For 7 crystals that contain hydrogen, the elastic constant C44 and volume per atom were calculated with PW91 using SIESTA and are given below.

| crystal | structure | C44 (GPa) | volume per atom (Å³) |
|---|---|---|---|
| GaH2F | P4/mmm | 20.17 | 12.0 |
| InH2F | P4/mmm | 9.98 | 15.8 |
| VH2 | fluorite | 98.44 | 6.2 |
| NbH2 | fluorite | 81.41 | 7.9 |
| ScH2F | P4/mmm | 13.88 | 15.3 |
| Cs2AuPtH6 | Fm-3m | 18.42 | 16.5 |
| LaH2 | fluorite | 48.76 | 15.1 |

- In most cases, the volume per atom is smaller where the elastic constant C44 is higher.
- An exception is formed by Cs2AuPtH6 and InH2F: Cs2AuPtH6 has the higher elastic constant C44 (18.42 GPa against 9.98 GPa), yet its volume per atom is larger (16.5 Å³ against 15.8 Å³).
- The highest elastic constant C44 in the table is found for VH2 (98.44 GPa), the lowest for InH2F (9.98 GPa).